# Computed heat capacity at 300 K and bulk modulus for crystals that contain silicon

The table below lists the heat capacity at 300 K and bulk modulus of 15 crystals that contain silicon, calculated at the r2SCAN level with VASP 6.6.1.

```
crystal    structure  isobaric heat capacity at 300 K (J/(K·mol of atoms))  bulk modulus (GPa)
SrSi2         P4_332                                                    23                  63
CaSi2         P4_332                                                    22                  69
SiGe           P-3m1                                                    22                  84
Ni2SiGe3       Pn-3m                                                    24                 133
NiPt3Si8       Pm-3m                                                    23                 160
Ni3IrSi8       Pm-3m                                                    22                 177
NbSi            Cmcm                                                    22                 197
HfRuSi          Pnma                                                    23                 208
HfWSi           Pnma                                                    23                 213
MoSi2         P6_222                                                    21                 222
WSi2          P6_222                                                    22                 238
Co3NiSi4          R3                                                    22                 239
FeSi       CsCl type                                                    21                 269
Si2GeSnO8       Cmmm                                                    16                 270
Si3GeO8         Cmmm                                                    15                 296
```

Among the crystals in the table, Si3GeO8 has the highest bulk modulus (296 GPa), whereas SrSi2 has the lowest (63 GPa). The bulk modulus tends to decrease as the heat capacity at 300 K increases, so that crystals whose heat capacity at 300 K is higher mostly show a lower bulk modulus. For HfRuSi and CaSi2 the tendency does not hold. With 23 J/(K·mol of atoms), the heat capacity at 300 K of HfRuSi is higher than the 22 J/(K·mol of atoms) of CaSi2, yet its bulk modulus, 208 GPa, is higher than 69 GPa.